Listed below are the calculated formation energy, elastic constant C33, Young's modulus and elastic constant C44 of 8 crystals that contain indium. All values come from PET-OMat-S calculations carried out in UPET.

```
crystal     structure  formation energy (eV/atom)  C33 (GPa)  Young's modulus (GPa)  C44 (GPa)
Li4InAgSn2       R-3m                      -0.325         83                     36         12
GaIn5As3P3       P3m1                      -0.233        113                     74         25
In4AsP2N          R3m                      -0.033        128                     75         26
In2CdSiAs4      I-42m                      -0.169         75                     71         37
In3AsP2         P-4m2                      -0.227         79                     75         39
InNiAu2        P4/mmm                      -0.089        154                     80         39
Ga2InP3         I-4m2                      -0.339        109                    102         53
Ta4AlInC2       P-6m2                      -0.485        299                    266        123
```

The table shows a tendency for the elastic constant C44 to be higher in crystals whose Young's modulus is higher. The tendency does not hold for every pair. For GaIn5As3P3, the Young's modulus is higher than for In2CdSiAs4 (74 GPa and 71 GPa), but the elastic constant C44 is lower (25 GPa and 37 GPa). The elastic constant C44 is highest for Ta4AlInC2, at 123 GPa, and lowest for Li4InAgSn2, at 12 GPa.